Table of density and volume per atom for crystals of space group P-6m2 that contain selenium

The 7 crystals of space group P-6m2 that contain selenium in the table are listed with their density and volume per atom. These were obtained from calculations with PBE+D3(BJ) in GPAW. The mean atomic mass requires no calculation beyond the formula.

| crystal | mean atomic mass (u) | density (g/cm³) | volume per atom (Å³) |
|---|---|---|---|
| VAsSe4 | 73.6 | 5.9 | 20.89 |
| TiWTe2Se2 | 107.5 | 8.0 | 22.28 |
| TiReSe4 | 91.7 | 7.5 | 20.20 |
| VSbSe4 | 81.4 | 6.1 | 22.23 |
| VBiSe4 | 96.0 | 6.9 | 23.05 |
| VMoSe4 | 77.1 | 6.6 | 19.48 |
| MoSeS | 69.0 | 6.2 | 18.41 |

Highest value of density: TiWTe2Se2, 8.0 g/cm³. Lowest value: VAsSe4, 5.9 g/cm³. A higher density generally goes with a higher mean atomic mass. An exception: TiReSe4, with a higher density than VBiSe4 (7.5 g/cm³ against 6.9 g/cm³), has a mean atomic mass of 91.7 u, which is lower than the 96.0 u of VBiSe4. Why is VBiSe4 less dense than TiReSe4 despite its heavier atoms? Its volume per atom is 23.05 Å³, that of TiReSe4 is 20.20 Å³. As density is the ratio of mean atomic mass to volume per atom, the larger volume per atom of VBiSe4 explains the result. Of the crystals in the table, 4 contain vanadium. Their mean density is 6.4 g/cm³, against 7.2 g/cm³ for the remaining ones.